Calculated minimum optical phonon frequency and mean nearest-neighbour distance for crystals of space group Amm2

This table covers 15 crystals of space group Amm2. Its columns hold the minimum optical phonon frequency and mean nearest-neighbour distance, which we obtain from PBEsol calculations in the unnamed code.

| crystal | min. optical phonon at Γ (cm⁻¹) | mean nearest-neighbour distance (Å) |
|---|---|---|
| TaWSi2Ge2 | 117.79 | 2.67 |
| AlGa2InP4 | 61.19 | 2.38 |
| AlGa3Sb4 | 40.89 | 2.65 |
| Si5Pb3 | 13.17 | 2.48 |
| Zr3Ta5N8 | 114.84 | 2.20 |
| Ta5Mo3N8 | 126.39 | 2.17 |
| Al2Ga2SbN3 | 58.84 | 2.00 |
| Ga4SiSnO10 | 86.35 | 1.87 |
| GaIn3Sb4 | 29.85 | 2.74 |
| ZrTiPb2O6 | -48.90 | 2.03 |
| Al2In2BiAs3 | 15.39 | 2.56 |
| PbZrO3 | -70.88 | 2.09 |
| Sr2ZrTiO6 | 69.91 | 2.06 |
| Al4AsP3 | 81.45 | 2.38 |
| TaW2CN2 | 126.08 | 2.18 |

- The minimum optical phonon frequency is highest for Ta5Mo3N8 and lowest for PbZrO3: 126.39 cm⁻¹ against -70.88 cm⁻¹.
- In this table, the mean nearest-neighbour distance and the minimum optical phonon frequency show no clear relation.
- With a mean nearest-neighbour distance of 2.00 Å for Al2Ga2SbN3 and 2.03 Å for ZrTiPb2O6, the two are close. Their minimum optical phonon frequency is not: 58.84 cm⁻¹ and -48.90 cm⁻¹.
- The mean minimum optical phonon frequency comes to -35.54 cm⁻¹ for the 3 crystals that contain lead, against 77.41 cm⁻¹ for the rest.

When the table shows a frequency below zero, it reports an imaginary mode. That mode signals that the structure is not stable as it stands.